The table below lists the distance to the site's neighbours, gap between filled and empty levels and maximum atomic spin moment of 12 iron-doped crystals that contain oxygen, all calculated with PBEsol in the unnamed code.

```json
[
  {"crystal": "BaSrTi2O6", "crystal structure": "R3m", "defect": "Fe-doped, cell of 40 atoms", "mean distance to neighbours (Å)": 1.949, "gap between filled and empty levels (eV)": 0.000, "max. spin moment of an atom (μB)": 2.936},
  {"crystal": "Ni2SiO4", "crystal structure": "spinel", "defect": "Fe-doped, cell of 28 atoms", "mean distance to neighbours (Å)": 2.075, "gap between filled and empty levels (eV)": 0.000, "max. spin moment of an atom (μB)": 3.600},
  {"crystal": "ZnSnO3", "crystal structure": "R-3", "defect": "Fe-doped, cell of 40 atoms", "mean distance to neighbours (Å)": 1.960, "gap between filled and empty levels (eV)": 0.000, "max. spin moment of an atom (μB)": 3.083},
  {"crystal": "LiO", "crystal structure": "P6_3/mmc", "defect": "Fe-doped, cell of 72 atoms", "mean distance to neighbours (Å)": 1.983, "gap between filled and empty levels (eV)": 0.000, "max. spin moment of an atom (μB)": 2.680},
  {"crystal": "Ta2NiO6", "crystal structure": "P4_2/mnm", "defect": "Fe-doped, cell of 36 atoms", "mean distance to neighbours (Å)": 2.071, "gap between filled and empty levels (eV)": 0.000, "max. spin moment of an atom (μB)": 3.615},
  {"crystal": "MgAl2O4", "crystal structure": "Cmcm", "defect": "Fe-doped, cell of 42 atoms", "mean distance to neighbours (Å)": 2.161, "gap between filled and empty levels (eV)": 0.146, "max. spin moment of an atom (μB)": 3.420},
  {"crystal": "BaLa2PdO5", "crystal structure": "P4/mbm", "defect": "Fe-doped, cell of 36 atoms", "mean distance to neighbours (Å)": 1.945, "gap between filled and empty levels (eV)": 0.221, "max. spin moment of an atom (μB)": 3.267},
  {"crystal": "BaHfSO2", "crystal structure": "P4mm", "defect": "Fe-doped, cell of 40 atoms", "mean distance to neighbours (Å)": 1.922, "gap between filled and empty levels (eV)": 0.597, "max. spin moment of an atom (μB)": 2.739},
  {"crystal": "In2Si2O7", "crystal structure": "C2/m", "defect": "Fe-doped, cell of 44 atoms", "mean distance to neighbours (Å)": 1.796, "gap between filled and empty levels (eV)": 0.750, "max. spin moment of an atom (μB)": 2.815},
  {"crystal": "Y2Si2O7", "crystal structure": "P2_1/m", "defect": "Fe-doped, cell of 44 atoms", "mean distance to neighbours (Å)": 1.770, "gap between filled and empty levels (eV)": 0.806, "max. spin moment of an atom (μB)": 2.750},
  {"crystal": "Nb2O5", "crystal structure": "C2/c", "defect": "Fe-doped, cell of 28 atoms", "mean distance to neighbours (Å)": 1.873, "gap between filled and empty levels (eV)": 0.897, "max. spin moment of an atom (μB)": 1.874},
  {"crystal": "HfTiPb2O6", "crystal structure": "Pmm2", "defect": "Fe-doped, cell of 40 atoms", "mean distance to neighbours (Å)": 1.938, "gap between filled and empty levels (eV)": 0.952, "max. spin moment of an atom (μB)": 2.689}
]
```

Crystals with a larger distance to the site's neighbours tend to have a smaller gap between filled and empty levels, though the rule is not without exceptions. Compare Fe-doped MgAl2O4 with Fe-doped BaSrTi2O6. The distance to the site's neighbours is 2.161 Å for Fe-doped MgAl2O4 and 1.949 Å for Fe-doped BaSrTi2O6, so that of Fe-doped MgAl2O4 is larger. Even so, the gap between filled and empty levels of Fe-doped MgAl2O4, 0.146 eV, is larger than that of Fe-doped BaSrTi2O6, 0.000 eV.